VASP 6.6.1 calculations with PBE+U supplied the formation energy, volume per atom and net spin moment per atom outside the frozen 4f shells of the 21 crystals that contain praseodymium tabulated below. Being fixed by the formula, the mean atomic mass is listed for reference and was not calculated.

| crystal | structure | mean atomic mass (u) | formation energy (eV/atom) | volume per atom (Å³) | net moment per atom, without frozen 4f (μB) |
|---|---|---|---|---|---|
| Pr2NiO4 | P4_2/ncm | 57.79 | −2.98 | 13.6 | 0.0 |
| PrFe2F8 | Fmm2 | 36.78 | −3.25 | 13.5 | 0.1 |
| Sr2Pr2Fe4O11 | Cmmm | 45.08 | −2.58 | 12.8 | 0.0 |
| Sr6Pr2Fe4O15 | C2 | 47.07 | −2.72 | 16.5 | 0.0 |
| PrEuGa7Co | P4mm | 83.99 | −0.44 | 19.9 | 0.0 |
| PrMn3B4O12 | R32 | 27.05 | −2.65 | 10.7 | 0.6 |
| BaPr3Ni2O8 | Amm2 | 57.53 | −2.78 | 13.6 | 0.2 |
| Li2Pr2Cr3O10 | C2/m | 35.98 | −2.60 | 11.1 | 0.4 |
| Pr2NiPtO6 | P2_1/c | 63.16 | −2.49 | 12.6 | 0.2 |
| BaPrMn2O6 | P4/mmm | 48.41 | −2.71 | 12.3 | 0.7 |
| PrEu2AlO5 | Cmc2_1 | 61.31 | −3.38 | 16.2 | 1.6 |
| PrYCr2O6 | Imm2 | 42.98 | −3.14 | 11.8 | 0.0 |
| Ba2PrMn3O9 | P-3c1 | 48.29 | −2.60 | 12.4 | 0.7 |
| Pr2MnGe2O8 | Imm2 | 46.92 | −2.83 | 13.5 | 0.0 |
| SrPr2Mn3O9 | C2/c | 45.22 | −2.81 | 12.0 | 0.7 |
| PrMn4Cu3O12 | Im-3 | 37.16 | −1.84 | 10.4 | 0.8 |
| PrGd2Cu2 | R-3 | 116.50 | −0.10 | 25.5 | 3.2 |
| CsPrV2O7 | Pmc2_1 | 44.34 | −2.72 | 14.4 | 0.0 |
| CaPrMn2O6 | Pmn2_1 | 38.69 | −2.75 | 11.6 | 0.7 |
| PrEu2Al7Ga4 | Immm | 65.19 | −0.36 | 20.7 | 0.0 |
| PrNbCrO6 | C2 | 42.42 | −2.97 | 13.1 | 0.2 |

- Between PrMn4Cu3O12, at 10.4 Å³, and PrGd2Cu2, at 25.5 Å³, lie all other volumes per atom of the table.
- Crystals with a higher mean atomic mass tend to have a larger volume per atom as well.
- Compared with CsPrV2O7, Pr2NiPtO6 has a higher mean atomic mass, 63.16 u against 44.34 u. Even so, its volume per atom of 12.6 Å³ is smaller than that of CsPrV2O7, 14.4 Å³.
- Split by whether they contain oxygen, the crystals give mean volumes per atom of 12.9 Å³ for the 17 that do and 19.9 Å³ for the others.

Calculations of this kind do not show whether all of these crystals can be made, and some exist only on paper.